For 15 cadmium-doped crystals, I calculated the change in volume per atom, substitution energy and distance to the site's neighbours with PET-OMat-S as implemented in UPET 0.3.1. The results are collected in the following table.

```
crystal     crystal structure                                                                 defect  change in volume (%)  substitution energy (eV)  mean distance to neighbours (Å)
NbN                 NiAs type                                             Cd-doped, cell of 36 atoms                  0.93                       3.8                           2.3538
CoSi2                fluorite                                             Cd-doped, cell of 48 atoms                  3.14                       3.8                           2.6181
GaInO3               P6_3/mmc                                             Cd-doped, cell of 30 atoms                  3.66                       3.3                           2.2125
GaN               zinc blende                                             Cd-doped, cell of 32 atoms                  2.50                       3.2                           2.2107
K2NaCl3                 P-3m1                                             Cd-doped, cell of 24 atoms                  1.91                       3.0                           3.0469
Al2GaInP4                 R3m                                             Cd-doped, cell of 32 atoms                  1.58                       1.6                           2.5287
Al2Mo                    Cmmm                                             Cd-doped, cell of 54 atoms                  0.80                       1.6                           2.8291
Al2AsP                     Cm  Cd-doped, −3.6% biaxial strain in the (11-20) plane, cell of 36 atoms                  0.77                       1.5                           2.5374
TiZnO3                    R-3                                             Cd-doped, cell of 40 atoms                  1.91                       0.8                           2.2885
Cu3Au              Cu3Au type                                             Cd-doped, cell of 32 atoms                  0.55                       0.5                           2.6879
Ga3In3As5P                 R3                                             Cd-doped, cell of 48 atoms                 -0.17                       0.5                           2.6163
Al4InSb5                  R3m                                             Cd-doped, cell of 30 atoms                  0.97                       0.5                           2.8265
GaIn4Sb5                  R3m                                             Cd-doped, cell of 30 atoms                 -0.37                       0.4                           2.8296
Ag                        fcc                                             Cd-doped, cell of 27 atoms                  0.51                      -0.3                           2.9519
TlS                    I4/mcm                                             Cd-doped, cell of 32 atoms                 -0.90                      -0.3                           2.6034
```

Looking at the substitution energies and changes in volume per atom together, a higher substitution energy is mostly accompanied by a larger change in volume per atom. This does not hold for Cd-doped NbN and Cd-doped K2NaCl3. Although the substitution energy of Cd-doped NbN is higher (3.8 eV compared with 3.0 eV), its change in volume per atom of 0.93 % is smaller than the 1.91 % of Cd-doped K2NaCl3.